Below are the maximum atomic spin moment, Fermi velocity and density of 6 crystals of space group P4/mmm that contain oxygen. The values are results of r2SCAN calculations carried out with VASP.

```
crystal  max. spin moment of an atom (μB)  mean Fermi velocity (×10⁵ m/s)  density (g/cm³)
CaFeO2                                3.4                           3.777              4.5
FePbO2                                3.5                           3.272              8.7
SrNiO2                                0.9                           2.928              5.7
CaCrO2                                2.9                           2.784              4.3
CaNiO2                                0.5                           2.471              4.8
CdCoO2                                2.7                           1.982              7.3
```

For most crystals in the table, a larger maximum atomic spin moment corresponds to a higher Fermi velocity. The trend is broken by FePbO2 and CaFeO2. With 3.5 μB, FePbO2 has a larger maximum atomic spin moment than CaFeO2 with 3.4 μB, but the Fermi velocity of FePbO2 (3.272 ×10⁵ m/s) is lower than that of CaFeO2 (3.777 ×10⁵ m/s). FePbO2 has the largest maximum atomic spin moment (3.5 μB) and CaNiO2 the smallest (0.5 μB).